Using VASP with r2SCAN, the density of states near the Fermi level, distance to the site's neighbours and change in volume per atom were calculated for 15 point defects in crystals that contain lead, and the results are gathered in the table.

| crystal | crystal structure | defect | DOS within 0.4 eV of the Fermi level (states/eV per atom) | mean distance to neighbours (Å) | change in volume (%) |
|---|---|---|---|---|---|
| PdPb2 | I4/mcm | 12.5% Pt | 0.444 | 2.98 | 0.1 |
| La4Pb3 | I-43d | Ga-doped, cell of 28 atoms | 0.566 | 3.37 | −1.0 |
| Mg2Pb | antifluorite | 12.5% Al | 0.139 | 2.85 | −1.0 |
| VPbO3 | P4mm | 4.17% N | 0.101 | 1.63 | −0.8 |
| TaPbS2 | P6_3/mmc | 25% Ga | 0.320 | 2.74 | −2.3 |
| GePb2C | R3m | 25% N | 0.301 | 2.42 | 0.7 |
| Pt3Pb | Cu3Au type | Sb-doped, cell of 32 atoms | 0.327 | 2.86 | −0.4 |
| Co3Pb2S2 | R-3m | 25% Al | 0.389 | 2.77 | −5.8 |
| Ag5Pb2O6 | P-31m | 16.7% As | 0.122 | 1.88 | −2.6 |
| SrYPb6 | Fm-3m | Ag-doped, cell of 32 atoms | 0.429 | 3.41 | −1.3 |
| SrRu2PbO6 | Imm2 | 16.7% N | 0.261 | 1.79 | −0.4 |
| Ba5Al5Pb | P-6m2 | Ga-doped, cell of 33 atoms | 0.411 | 2.69 | −0.5 |
| GePb | zinc blende | 6.25% Bi | 0.159 | 2.80 | 0.7 |
| ZnPd6Pb | P4/mmm | Al-doped, cell of 32 atoms | 0.757 | 2.74 | −1.9 |
| ZrTaPb2O6 | P4/mmm | 16.7% N | 0.000 | 2.08 | −0.4 |

No obvious connection between the change in volume per atom and the density of states near the Fermi level emerges from these values.